Calculations with PBE0@PBE, run in GPAW, supplied the band gaps of the 15 crystals of three elements collected in the table below. These calculations started from structures already relaxed with r2SCAN+rVV10. Unlike the other columns, the mean atomic mass needs no calculation of this kind, since it comes straight from the formula.

```
crystal	structure	band gap (eV)	mean atomic mass (u)
AlB2N3	Fmm2	4.84	15.10
GaBN2	Pmma	4.39	27.14
AlBN2	Pmma	4.28	16.45
GaBN2	P-62m	4.25	27.14
AlBN2	Aem2	4.17	16.45
MgSnO2	P4/nmm	3.54	43.75
Hg2WO4	C2/c	3.33	92.72
Hg2MoO4	C2/c	3.28	80.16
ZnSnO2	P4mm	2.93	54.02
InBN2	P-62m	2.81	38.41
InBN2	Aem2	2.74	38.41
W3MoSe8	P-6m2	2.06	106.60
W3MoO8	P-6m2	1.71	64.62
MgSnS2	P4/nmm	1.58	51.78
MgSnSe2	P4/nmm	1.23	75.24
```

- MgSnSe2 has the smallest band gap in the table (1.23 eV), and AlB2N3 the largest (4.84 eV).
- Broadly speaking, a larger band gap goes hand in hand with a lower mean atomic mass in this table.
- Not every crystal follows suit. Although Hg2WO4 exceeds MgSnS2 in band gap, with 3.33 eV against 1.58 eV, its mean atomic mass of 92.72 u is higher than that of MgSnS2, which is 51.78 u.
- When only one element changes, down a group of the periodic table, the band gap drops each time: MgSnO2 3.54 eV, MgSnS2 1.58 eV, MgSnSe2 1.23 eV.
- Averaged over the 3 crystals that contain aluminium, the band gap comes to 4.43 eV. The remaining crystals average 2.82 eV.